Substitution energy, distance to the site's neighbours, change in volume per atom and maximum gap near the Fermi level of point defects in crystals that contain zinc

The substitution energy, distance to the site's neighbours, change in volume per atom and maximum gap near the Fermi level shown here for 12 point defects in crystals that contain zinc are calculated values. The unnamed code was used, with r2SCAN as the method.

| crystal | crystal structure | defect | substitution energy (eV) | mean distance to neighbours (Å) | change in volume (%) | max. gap near the Fermi level (eV) |
|---|---|---|---|---|---|---|
| ZnWO4 | P2/c | Se-doped, cell of 24 atoms | 4.159 | 2.357 | 26.9 | 2.66 |
| ZnMoO4 | P2/c | Hg-doped, cell of 24 atoms | 3.139 | 2.288 | 5.1 | 2.23 |
| ZnAl2O4 | spinel | As-doped, cell of 56 atoms | 7.496 | 2.115 | 1.8 | 3.11 |
| Mg2ZnO3 | P-3m1 | Cu-doped, cell of 48 atoms | 4.985 | 2.122 | 0.0 | 1.77 |
| MgZnO2 | P3m1 | Al-doped, cell of 32 atoms | −2.272 | 1.798 | 0.1 | 2.01 |
| Cu2ZnSnS4 | I-4 | Pb-doped, cell of 32 atoms | 1.890 | 2.753 | 4.0 | 0.39 |
| ZnSnAs2 | I-42d | Cd-doped, cell of 32 atoms | 0.352 | 2.614 | 1.5 | 0.26 |
| ZnCu2SiS4 | Pmn2_1 | Cd-doped, cell of 32 atoms | 0.371 | 2.521 | 1.7 | 1.69 |
| ZnInAsSe | R3m | Ga-doped, cell of 28 atoms | 1.232 | 2.619 | 1.3 | 0.34 |
| Zn2GaCuS4 | I-42m | Ag-doped, cell of 32 atoms | 2.120 | 2.473 | 1.2 | 1.73 |
| ZnTe | zinc blende | C-doped, cell of 32 atoms | 5.788 | 2.453 | −1.6 | 1.56 |
| ZnSiP2 | I-42d | Hg-doped, cell of 40 atoms | 1.235 | 2.505 | 1.1 | 1.57 |

For Pb-doped Cu2ZnSnS4, a distance to the site's neighbours of 2.753 Å is calculated, which is the largest in the table. The smallest distance to the site's neighbours is that of Al-doped MgZnO2, 1.798 Å. Crystals with a larger distance to the site's neighbours tend to have a smaller maximum gap near the Fermi level.

An exception is found for Se-doped ZnWO4 and Cu-doped Mg2ZnO3: the distance to the site's neighbours of Se-doped ZnWO4 is larger (2.357 Å against 2.122 Å), yet its maximum gap near the Fermi level is larger (2.66 eV against 1.77 eV). The 5 crystals that contain oxygen have a mean distance to the site's neighbours of 2.136 Å, the others one of 2.563 Å. In the defect energies, the defects are neutral and the atoms are exchanged with the pure elements.